I run LDA calculations in Quantum ESPRESSO for 9 crystals of space group P4/nmm, and the table shows the resulting Fermi velocity and lattice parameter a.

| crystal | mean Fermi velocity (×10⁵ m/s) | a (Å) |
|---|---|---|
| PtW | 5.9 | 2.719 |
| IrW | 5.3 | 2.730 |
| TaPt | 5.1 | 3.314 |
| TaPd | 4.5 | 3.258 |
| TaNi | 4.4 | 3.103 |
| TaRh | 3.6 | 3.232 |
| NiS | 3.5 | 3.641 |
| FeS | 3.2 | 3.516 |
| CoSe | 2.5 | 3.517 |

The Fermi velocity and the lattice parameter a mostly run against each other. A higher Fermi velocity usually comes with a smaller lattice parameter a. Compare TaPt with TaNi. The Fermi velocity is 5.1 ×10⁵ m/s for TaPt and 4.4 ×10⁵ m/s for TaNi. The lattice parameter a is 3.314 Å and 3.103 Å. So TaPt has the higher Fermi velocity and yet the larger lattice parameter a. The Fermi velocity ranges from 2.5 ×10⁵ m/s for CoSe up to 5.9 ×10⁵ m/s for PtW.